Listed are 11 single layers together with their ionisation energy, band gap and electron affinity. The numbers come from calculations with PBE0@PBE, run in GPAW. Structures were relaxed with PBEsol first, and the properties were then calculated on those fixed structures with a different method.

| crystal | ionisation energy (eV) | band gap (eV) | electron affinity (eV) |
|---|---|---|---|
| PtSnSe4 | 6.32 | 2.186 | 4.1 |
| CdF2 | 10.78 | 6.704 | 4.1 |
| SnO2 | 10.08 | 5.107 | 5.0 |
| SnSe2 | 6.79 | 2.077 | 4.7 |
| GaIn3Se4 | 6.75 | 3.174 | 3.6 |
| SnS2 | 7.67 | 3.109 | 4.6 |
| BiSbTeSe2 | 6.18 | 1.950 | 4.2 |
| AlBAs2 | 5.79 | 2.856 | 2.9 |
| GaIn5Te6 | 6.12 | 2.881 | 3.2 |
| PtSnSe3S | 6.31 | 2.161 | 4.1 |
| GaS | 7.17 | 4.045 | 3.1 |

As a rough rule in this set, the higher the ionisation energy, the larger the band gap, with some pairs breaking the pattern. SnSe2 runs against this trend. Its ionisation energy is higher than that of GaIn5Te6 (6.79 eV against 6.12 eV), yet its band gap is smaller (2.077 eV against 2.881 eV).